## Table of density and lattice parameter a for crystals of space group P4/mmm that contain sulfur

Values of density and lattice parameter a for 7 crystals of space group P4/mmm that contain sulfur are given below. They were computed with VASP using TPSS. The column for mean atomic mass is computed from the formula alone.

| crystal | density (g/cm³) | mean atomic mass (u) | a (Å) |
|---|---|---|---|
| Pb2TeS | 7.66 | 143.51 | 4.4462 |
| Pb6TeSe2S3 | 7.73 | 135.41 | 4.3530 |
| Pb2SeS | 7.70 | 131.36 | 4.3110 |
| Sn2TeS | 5.71 | 99.27 | 4.3362 |
| Cd2SeS | 6.34 | 83.96 | 3.9610 |
| Ge2SeS | 5.11 | 64.07 | 3.8912 |
| CaYPS | 3.47 | 48.00 | 4.0102 |

Lattice parameter a: maximum 4.4462 Å for Pb2TeS, minimum 3.8912 Å for Ge2SeS. Lattice parameter a and mean atomic mass tend to rise together across the table. Sn2TeS departs from the tendency relative to Pb2SeS: lattice parameter a 4.3362 Å against 4.3110 Å, mean atomic mass 99.27 u against 131.36 u. Its mean atomic mass is thus lower although its lattice parameter a is larger.